Computed formation energy and longitudinal speed of sound of crystals of space group C2/m that contain oxygen

For 10 crystals of space group C2/m that contain oxygen, the table gives formation energy and longitudinal speed of sound. The values come from r2SCAN calculations run in the unnamed code.

| crystal | formation energy (eV/atom) | longitudinal speed of sound (km/s) |
|---|---|---|
| TiO2 | -3.33 | 8.83 |
| NbO2 | -2.75 | 7.16 |
| Mg2VO3 | -2.72 | 8.93 |
| Si3GeO8 | -2.60 | 10.83 |
| V2Cd2O7 | -2.17 | 5.36 |
| Sc2InCu3O6 | -2.16 | 6.25 |
| LaInCu2O4 | -1.85 | 5.18 |
| Cs2CuAuO2 | -1.00 | 2.29 |
| InCu7O4 | -0.49 | 4.07 |
| Tl2CuAuO2 | -0.45 | 1.79 |

As a rule, the entries with a higher longitudinal speed of sound are those with a lower formation energy. Si3GeO8 and TiO2 go against this: Si3GeO8 has the higher longitudinal speed of sound of the two (10.83 km/s against 8.83 km/s), yet its formation energy is higher, -2.60 eV/atom against -3.33 eV/atom.

The mean formation energy is -1.19 eV/atom among the 5 crystals that contain copper and -2.71 eV/atom among the others. Formation energy ranges from -3.33 eV/atom for TiO2 up to -0.45 eV/atom for Tl2CuAuO2. Some of these crystals exist only on paper, and calculations like these cannot show which ones can be made.